# Band gap, mean nearest-neighbour distance and density across crystals that contain silver

Below you'll find 9 crystals that contain silver with their band gap, mean nearest-neighbour distance and density. These are calculated values. The method was HSE06, run in VASP.

\begin{tabular}{lrrr}
\hline
crystal & band gap (eV) & mean nearest-neighbour distance (Å) & density (g/cm³) \\
\hline
Ag3Hg (Cu3Au type) & 0.00 & 2.976 & 11.68 \\
AgRu (CsCl type) & 0.00 & 2.702 & 11.43 \\
GaAgTe2 (P-4m2) & 0.53 & 2.691 & 5.83 \\
GaInCuAgSe4 (I-4) & 1.07 & 2.481 & 5.58 \\
Ag2Te (Cmcm) & 1.20 & 2.707 & 6.70 \\
AgBiSe2 (R3m) & 1.66 & 2.698 & 6.32 \\
Cs2AgBiBr6 (Fm-3m) & 2.23 & 3.089 & 4.75 \\
Ag2Se (Pn-3m) & 2.42 & 2.468 & 5.29 \\
Sc2CuAgO4 (P2/m) & 3.47 & 1.987 & 5.03 \\
\hline
\end{tabular}

Crystals with a larger band gap mostly have a lower density. It is a tendency, not a strict rule. Compare Ag2Te with GaAgTe2. Ag2Te has the larger band gap of the two, 1.20 eV against 0.53 eV. Its density is still higher, 6.70 g/cm³ against 5.83 g/cm³. Whether every crystal here can be made is a separate question. These calculations do not answer it, and some of the crystals exist only on paper.